Films that contain silicon: surface energy and mean nearest-neighbour distance

For 11 films that contain silicon we tabulate the surface energy and mean nearest-neighbour distance. These are computed results, obtained with MACE-MPA-0 using MACE 0.3.16.

```
crystal        crystal structure    film  surface energy (J/m²)  mean nearest-neighbour distance (Å)
HfNi2Si2(100)             I4/mmm   5.6 Å                    2.1                               2.3569
TaWSi4(100)                 C2/m  12.0 Å                    2.0                               2.5891
VNiSi(110)          half-Heusler   7.7 Å                    1.9                               2.3289
CoIrSiGe(100)               P2_1  13.8 Å                    1.4                               2.3350
SiO2(100)                 rutile   8.4 Å                    1.0                               1.7508
ZnSiO3(001)                 C2/m  22.1 Å                    0.7                               1.7806
PtSi(010)                   Pnma   9.0 Å                    1.5                               2.4048
Si2GeN4(010)              P2_1/m   4.4 Å                    2.3                               1.7010
CoNiSi2(100)                P2_1   8.8 Å                    2.0                               2.2731
TiNbSi4(010)                Amm2   5.3 Å                    2.1                               2.4945
SrZn2Si2(010)               Imm2   8.9 Å                    0.6                               2.6608
```

The mean nearest-neighbour distance and the surface energy show no obvious connection across these crystals. The crystals HfNi2Si2(100) and CoIrSiGe(100) have nearly the same mean nearest-neighbour distance (2.3569 Å and 2.3350 Å) but clearly different surface energies (2.1 J/m² and 1.4 J/m²). The largest mean nearest-neighbour distance in the table belongs to SrZn2Si2(010), at 2.6608 Å, and the smallest to Si2GeN4(010), at 1.7010 Å.